The table lists density of states near the Fermi level and distance to the site's neighbours for 10 point defects in crystals that contain molybdenum. All values were calculated with HISS in the unnamed code.

| crystal | crystal structure | defect | DOS within 0.4 eV of the Fermi level (states/eV per atom) | mean distance to neighbours (Å) |
|---|---|---|---|---|
| Mo3Sn | Pm-3n | Bi-doped, cell of 32 atoms | 0.43 | 2.854 |
| Mo3Ge | Pm-3n | 8.33% W | 0.38 | 2.843 |
| Mo | bcc | 6.25% Sr | 0.48 | 2.807 |
| Al5Mo | P6_322 | W-doped, cell of 36 atoms | 0.14 | 2.766 |
| Ir3Mo | P6_3/mmc | Ag-doped, cell of 24 atoms | 0.45 | 2.747 |
| MoSi2 | I4/mmm | W-doped, cell of 27 atoms | 0.05 | 2.591 |
| MoP | WC type | Lu-doped, cell of 36 atoms | 0.30 | 2.552 |
| MoP2 | Cmc2_1 | Br-doped, cell of 36 atoms | 0.11 | 2.354 |
| TaMoN | P4/nmm | V-doped, cell of 24 atoms | 0.22 | 2.191 |
| Mo2C | P-31m | N-doped, cell of 27 atoms | 0.49 | 2.078 |

Of the crystals in the table, N-doped Mo2C has the highest density of states near the Fermi level, at 0.49 states/eV per atom. The lowest density of states near the Fermi level belongs to W-doped MoSi2, at 0.05 states/eV per atom. No clear link between the density of states near the Fermi level and the distance to the site's neighbours appears in these data.